Crystals that contain indium: elastic constant C44 and density

Values of elastic constant C44 and density were computed with SevenNet-l3i5 in SevenNet for 15 crystals that contain indium. They are listed below.

```json
[
  {"crystal": "AlIn3N4", "structure": "Pm-3m", "C44 (GPa)": 103.8, "density (g/cm³)": 7.31},
  {"crystal": "InCuSe2", "structure": "R-3m", "C44 (GPa)": 8.7, "density (g/cm³)": 6.75},
  {"crystal": "In2CdGeO6", "structure": "P-6m2", "C44 (GPa)": 36.9, "density (g/cm³)": 6.25},
  {"crystal": "InBN2", "structure": "P3m1", "C44 (GPa)": 50.5, "density (g/cm³)": 5.90},
  {"crystal": "CuInS2", "structure": "P6_3/mmc", "C44 (GPa)": 3.9, "density (g/cm³)": 4.23},
  {"crystal": "TiIn3N4", "structure": "Pm-3m", "C44 (GPa)": 71.4, "density (g/cm³)": 7.70},
  {"crystal": "GaIn4As5", "structure": "R3m", "C44 (GPa)": 20.2, "density (g/cm³)": 5.26},
  {"crystal": "AlInCu3O6", "structure": "R3m", "C44 (GPa)": 8.7, "density (g/cm³)": 5.53},
  {"crystal": "Mn6AlIn", "structure": "Pm-3", "C44 (GPa)": 39.7, "density (g/cm³)": 7.82},
  {"crystal": "In3CuAg", "structure": "P3m1", "C44 (GPa)": 5.4, "density (g/cm³)": 7.86},
  {"crystal": "Ga2InAs2N", "structure": "P3m1", "C44 (GPa)": 15.3, "density (g/cm³)": 5.49},
  {"crystal": "InBSb2", "structure": "R3m", "C44 (GPa)": 15.8, "density (g/cm³)": 5.75},
  {"crystal": "In3AgAs2Se2", "structure": "P-4m2", "C44 (GPa)": 20.7, "density (g/cm³)": 5.38},
  {"crystal": "GaIn2Sb3", "structure": "P3m1", "C44 (GPa)": 12.1, "density (g/cm³)": 5.34},
  {"crystal": "Al2GaInN4", "structure": "P3m1", "C44 (GPa)": 69.4, "density (g/cm³)": 5.01}
]
```

- The elastic constant C44 is highest for AlIn3N4 (103.8 GPa) and lowest for CuInS2 (3.9 GPa).
- No clear relation between the density and the elastic constant C44 can be seen in this table.
- For the 5 crystals that contain nitrogen, the mean elastic constant C44 is 62.1 GPa. The rest have a mean of 17.2 GPa.